**Gap between filled and empty levels and maximum atomic spin moment computed for a set of point defects in crystals that contain silicon**

The table lists the gap between filled and empty levels and maximum atomic spin moment of 8 point defects in crystals that contain silicon, calculated with TASK in VASP 6.6.1. Before these calculations, the structures were relaxed with r2SCAN.

| crystal | crystal structure | defect | gap between filled and empty levels (eV) | max. spin moment of an atom (μB) |
|---|---|---|---|---|
| SiGe4SnN8 | I-4 | Al-doped, cell of 28 atoms | 0.00 | 0.115 |
| BeSiN2 | Pna2_1 | In-doped, cell of 32 atoms | 0.00 | 0.221 |
| Si3N4 | P31c | In-doped, cell of 28 atoms | 0.00 | 0.223 |
| CdSiP2 | I-42d | Bi-doped, cell of 40 atoms | 0.10 | 0.262 |
| SiO2 | P4_12_12 | Pt-doped, cell of 24 atoms | 0.36 | 0.989 |
| SiGe5N8 | Pm | Ge vacancy (site 3 of 5), cell of 27 atoms | 0.51 | 0.699 |
| MgSiN2 | Pna2_1 | V-doped, cell of 32 atoms | 0.71 | 1.068 |
| SrSiO3 | C2/c | B-doped, cell of 30 atoms | 1.09 | 0.431 |

The values of maximum atomic spin moment span from 1.068 μB for V-doped MgSiN2 down to 0.115 μB for Al-doped SiGe4SnN8. Crystals with a larger maximum atomic spin moment tend to have a larger gap between filled and empty levels. The tendency does not hold for Pt-doped SiO2 and B-doped SrSiO3. Although Pt-doped SiO2 has a larger maximum atomic spin moment, 0.989 μB against 0.431 μB, its gap between filled and empty levels of 0.36 eV is smaller than the 1.09 eV of B-doped SrSiO3.